### Data set: density and Grüneisen parameter of crystals of two elements

This table lists the density and Grüneisen parameter of 17 crystals of two elements. We calculate all values with PBEsol in VASP.

```
crystal              density (g/cm³)  Grüneisen parameter at 300 K
Li3P (P6_3/mmc)                1.500                          1.10
Be2B (antifluorite)            2.024                          1.09
YMg (CsCl type)                3.545                          1.20
SiSe2 (Cc)                     3.829                          0.63
CuS2 (Pa-3)                    4.556                          1.63
NiS (R3m)                      5.713                          1.63
YAs (rock salt)                5.721                          1.51
MnSi (CsCl type)               6.506                          2.25
NiAs2 (Pa-3)                   7.437                          1.55
NiGe2 (fluorite)               7.440                          1.95
RbBi2 (cubic Laves)            7.718                          2.19
ScBi (rock salt)               8.044                          1.56
Cu2As (P4/nmm)                 8.147                          2.32
La2Bi (I4/mmm)                 8.239                          1.36
InNi (CsCl type)               9.662                          2.67
InPd (CsCl type)              10.715                          2.95
Pt2Mo (Immm)                  18.105                          2.59
```

A higher density generally goes with a larger Grüneisen parameter in this table. Compare La2Bi with MnSi: La2Bi has a higher density (8.239 g/cm³ against 6.506 g/cm³), and still its Grüneisen parameter is smaller (1.36 against 2.25). The density hardly separates Cu2As (8.147 g/cm³) from La2Bi (8.239 g/cm³), yet their Grüneisen parameters differ clearly, at 2.32 and 1.36. At 2.95, the Grüneisen parameter of InPd is the largest in the table. SiSe2 sits at the other end with 0.63.